For this sheet I ran PW91 calculations in SIESTA on 12 crystals of two elements. The table gives the resulting density, density of states near the Fermi level, mean nearest-neighbour distance and Fermi velocity. I keep in mind that PW91 usually overestimates volumes slightly, so the densities are slightly too low.

| crystal | density (g/cm³) | DOS within 0.2 eV of the Fermi level (states/eV per atom) | mean nearest-neighbour distance (Å) | mean Fermi velocity (×10⁵ m/s) |
|---|---|---|---|---|
| PtIr (CsCl type) | 20.84 | 1.54 | 2.72 | 3.586 |
| CoRh (R-3m) | 10.43 | 1.45 | 2.62 | 3.509 |
| CoPd (R-3m) | 10.27 | 1.15 | 2.65 | 3.422 |
| IrSi (CsCl type) | 13.38 | 1.14 | 2.61 | 3.437 |
| CoCu (WC type) | 8.90 | 0.97 | 2.49 | 3.278 |
| Ta2Cl (C2/m) | 12.06 | 0.66 | 2.63 | 4.125 |
| Ta2F (Fmmm) | 12.97 | 0.65 | 2.09 | 4.749 |
| WMo2 (Fmmm) | 13.00 | 0.59 | 2.75 | 7.113 |
| TaSi (Cmmm) | 10.88 | 0.42 | 2.60 | 8.149 |
| WP (WC type) | 12.03 | 0.40 | 2.48 | 6.579 |
| PdSi (CsCl type) | 7.62 | 0.39 | 2.67 | 8.471 |
| TaAl3 (I4/mmm) | 6.80 | 0.16 | 2.73 | 3.355 |

In this table WMo2 has the largest mean nearest-neighbour distance, 2.75 Å, and Ta2F the smallest, 2.09 Å. I looked for a connection between the mean nearest-neighbour distance and the density but see none that is clear. Although WMo2 and TaAl3 have nearly equal mean nearest-neighbour distances, 2.75 Å and 2.73 Å, their densities of 13.00 g/cm³ and 6.80 g/cm³ are clearly different.